Calculated Young's modulus, elastic constant C13, elastic constant C12 and mean nearest-neighbour distance, crystals of space group P4/mmm that contain platinum

Below are Young's modulus, elastic constant C13, elastic constant C12 and mean nearest-neighbour distance for 8 crystals of space group P4/mmm that contain platinum. All numbers come from our own PET-OMat-S calculations in UPET.

| crystal | Young's modulus (GPa) | C13 (GPa) | C12 (GPa) | mean nearest-neighbour distance (Å) |
|---|---|---|---|---|
| Fe5Ni4Pt | 217 | 80.97 | -18.4 | 2.5197 |
| MgNbPt2 | 216 | 118.71 | 70.1 | 2.8013 |
| Fe5Cu4Pt | 187 | 128.63 | 71.1 | 2.5698 |
| Al6PtRh4Ir | 165 | 182.86 | 121.5 | 2.6043 |
| GaFe6Pt | 127 | 126.93 | 113.4 | 2.5714 |
| Ga5PtW2 | 120 | 92.74 | 168.2 | 2.7223 |
| LuIn2Pt | 79 | 58.59 | 97.0 | 3.0287 |
| Al3Cu2Pt | 77 | 117.76 | 130.8 | 2.6221 |

The Young's modulus is highest for Fe5Ni4Pt (217 GPa) and lowest for Al3Cu2Pt (77 GPa). The table shows the Young's modulus mostly running against the elastic constant C12: higher elastic constant C12, lower Young's modulus. Not every pair follows the pattern. For Al6PtRh4Ir and LuIn2Pt, the elastic constants C12 are 121.5 GPa and 97.0 GPa, so Al6PtRh4Ir has the higher elastic constant C12, yet the Young's moduli are 165 GPa and 79 GPa, and the Young's modulus of Al6PtRh4Ir is the higher one.